Calculated density of states near the Fermi level and change in volume per atom for point defects in crystals that contain zirconium

Below are density of states near the Fermi level and change in volume per atom for 9 point defects in crystals that contain zirconium. The values come from PBE calculations run in VASP 6.6.1.

```
crystal    crystal structure                                               defect  DOS within 0.4 eV of the Fermi level (states/eV per atom)  change in volume (%)
ZrNi5                  F-43m                           Mo-doped, cell of 24 atoms                                                        1.1                 -1.88
ZrTa4C5                 R-3m                                                25% W                                                        0.3                 -1.33
Zr2Hf2C3N               C2/m  12.5% Nb, +0.8% biaxial strain in the (10-10) plane                                                        0.2                 -0.43
ZrC                rock salt                            N-doped, cell of 32 atoms                                                        0.2                 -0.41
ZrAl3                 I4/mmm                                               10% Hf                                                        0.3                 -0.16
ZrTiN2                  Amm2                           Mo-doped, cell of 24 atoms                                                        0.4                  0.27
ZrTiSi2               P2_1/m      6.25% Zn, +1% biaxial strain in the (100) plane                                                        0.4                  0.37
ZrHf2CN                  R3m                                                25% B                                                        0.5                  1.24
ZrHfN2                 P-6m2                                              16.7% C                                                        0.3                  1.36
```

Across these crystals, density of states near the Fermi level does not follow change in volume per atom in any clear way.